Results for crystals that contain phosphorus: volume per atom, minimum direct gap and density

The table below lists volume per atom, minimum direct gap and density for 10 crystals that contain phosphorus. All values were calculated at the rev-vdW-DF2 level with Quantum ESPRESSO.

| crystal | structure | volume per atom (Å³) | minimum direct gap (eV) | density (g/cm³) |
|---|---|---|---|---|
| B3PN2 | P-6m2 | 11.5 | 0.2 | 2.204 |
| AlB7P8 | Pmm2 | 16.9 | 0.6 | 2.150 |
| SiPbP2 | R3m | 26.4 | 0.8 | 4.682 |
| BP | R3m | 16.1 | 0.9 | 2.159 |
| Ge2PBr | Pmn2_1 | 23.4 | 1.2 | 4.537 |
| SiSnP2 | R3m | 25.8 | 1.2 | 3.365 |
| SrPbPI | R3m | 33.1 | 1.6 | 5.680 |
| SiP | P-3m1 | 20.5 | 1.9 | 2.387 |
| PBr3 | P6_3 | 32.9 | 2.9 | 3.419 |
| PF3 | P6_3 | 18.2 | 5.9 | 2.012 |

The density ranges from 2.012 g/cm³ for PF3 to 5.680 g/cm³ for SrPbPI. There is a tendency for the density to be higher in crystals whose volume per atom is larger, with some exceptions.

PF3 and B3PN2 do not follow this tendency. PF3 has the larger volume per atom (18.2 Å³ against 11.5 Å³), but its density (2.012 g/cm³) is lower than that of B3PN2 (2.204 g/cm³). Density equals the mean atomic mass divided by the volume per atom. With mass in u and volume in Å³, the quotient multiplied by 1.6605 gives g/cm³. The mean density is 2.171 g/cm³ over the 3 crystals that contain boron and 3.726 g/cm³ over all other entries.